## A table of band gap, elastic constant C44 and elastic constant C13 for crystals that contain selenium

Collected here are the band gap, elastic constant C44 and elastic constant C13 of 11 crystals that contain selenium, as obtained from PBEsol calculations in VASP 6.6.1.

| crystal | structure | band gap (eV) | C44 (GPa) | C13 (GPa) |
|---|---|---|---|---|
| K4SeS | R-3m | 2.15 | 10 | 13.14 |
| HgAl2Se4 | I-4 | 1.45 | 30 | 30.66 |
| AlInCdSe4 | I-4 | 1.40 | 25 | 25.69 |
| NbAg3Te3Se | R3m | 0.95 | 16 | 18.53 |
| Cd3Se2S | I-4m2 | 0.61 | 23 | 49.33 |
| Na3AsSe4 | P-42_1c | 0.38 | 7 | 15.33 |
| ScTlSe2 | R-3m | 0.32 | 33 | 33.50 |
| Cd3TeSeS | P3m1 | 0.00 | 13 | 35.28 |
| GeSb2Te2Se2 | R-3m | 0.00 | 55 | 48.10 |
| In2Se3 | R-3c | 0.00 | 13 | 43.74 |
| ZrSe | NiAs type | 0.00 | 147 | 94.19 |

Of all the entries, ZrSe reaches the highest elastic constant C13 and K4SeS the lowest elastic constant C13, at 94.19 GPa and 13.14 GPa respectively. A tendency can be seen for the band gap to be smaller in crystals whose elastic constant C13 is higher. An exception to the tendency is found in HgAl2Se4 and Na3AsSe4, where the elastic constant C13 is higher for HgAl2Se4 (30.66 GPa versus 15.33 GPa) while the band gap of HgAl2Se4 is larger (1.45 eV versus 0.38 eV). In the comparison of Cd3Se2S with Cd3TeSeS, the tendency is broken once more. Here Cd3Se2S has the higher elastic constant C13 of the two, at 49.33 GPa against 35.28 GPa, whereas its band gap of 0.61 eV is larger than the 0.00 eV of Cd3TeSeS.